For 11 crystals that contain antimony, the Young's modulus, bulk modulus and transverse speed of sound were calculated with PET-MAD-S 1.6+D3(BJ). The calculations were performed with UPET 0.3.1, and the results are collected in the table. Unlike the other columns, the mean atomic mass is not obtained from the calculations but from the formula of each crystal.

| crystal | structure | Young's modulus (GPa) | bulk modulus (GPa) | transverse speed of sound (km/s) | mean atomic mass (u) |
|---|---|---|---|---|---|
| ZnCdSb3I | Cc | 43.4 | 30 | 1.688 | 111.7 |
| Sb4Te5Se | C2/m | 44.0 | 30 | 1.675 | 120.4 |
| Al2GaIn2Sb5 | Imm2 | 62.0 | 48 | 2.162 | 96.2 |
| GaInSb2 | P3m1 | 62.8 | 46 | 2.089 | 107.0 |
| Ga3InSb4 | P-43m | 65.8 | 48 | 2.144 | 101.4 |
| AlGa2InSb4 | P3m1 | 66.5 | 49 | 2.217 | 96.0 |
| AlSb | zinc blende | 67.4 | 52 | 2.487 | 74.4 |
| AlGa2Sb2As | Imm2 | 84.4 | 58 | 2.574 | 80.8 |
| Al7Sb4P3 | R3m | 84.8 | 63 | 3.023 | 54.9 |
| Ga3SbAsP | Imm2 | 100.0 | 65 | 2.794 | 72.8 |
| TaSbO5 | Pm | 182.4 | 196 | 3.192 | 54.7 |

The highest transverse speed of sound in the table is found for TaSbO5, at 3.192 km/s, and the lowest for Sb4Te5Se, at 1.675 km/s. The transverse speeds of sound and mean atomic masses in the table are broadly anticorrelated: crystals with a higher transverse speed of sound mostly show a lower mean atomic mass. An exception to this trend is AlGa2Sb2As: its transverse speed of sound is higher than that of AlSb (2.574 km/s vs 2.487 km/s), yet its mean atomic mass is higher (80.8 u vs 74.4 u).